**Crystals that contain selenium: minimum direct gaps**

For 16 crystals that contain selenium, the minimum direct gaps below were calculated with PBE0@PBE in GPAW. Before these calculations, each structure was relaxed with PBE+D3(BJ). Mean atomic masses are taken from the formula and were not calculated.

```
crystal            mean atomic mass (u)  minimum direct gap (eV)
Al4SeS3 (P3m1)                    35.38                    3.811
Mo2SeS3 (Cm)                      61.18                    2.594
Mo2SeS3 (C2/m)                    61.18                    2.571
Sn3Se2S4 (C2/m)                   71.37                    2.444
Ga4TeSe2S (P2/m)                  74.56                    2.149
SnSeS (C2/m)                      76.58                    2.352
Mo2Se3S (C2/m)                    76.81                    2.364
Sb4Se3S3 (Pmn2_1)                 82.01                    2.009
Sn2Se3S (Pm)                      84.40                    1.993
Ga2TeSe (P6_3mc)                  86.50                    1.505
W4SeS7 (Cm)                       86.56                    2.647
In6Se5S (Cm)                      92.99                    1.627
ZrHfSnSe6 (P3m1)                  95.81                    2.391
Hf2Se3S (Cm)                     104.33                    1.819
BiAsTeSe2 (R3m)                  113.89                    1.233
WTeSe (P-6m2)                    130.14                    1.847
```

The minimum direct gap ranges from 1.233 eV for BiAsTeSe2 to 3.811 eV for Al4SeS3. Crystals with a larger minimum direct gap mostly have a lower mean atomic mass. One exception: W4SeS7 has a larger minimum direct gap than Ga4TeSe2S (2.647 eV against 2.149 eV), while its mean atomic mass is higher (86.56 u against 74.56 u). Mean minimum direct gap: 1.683 eV for the 4 crystals that contain tellurium, 2.385 eV for the rest.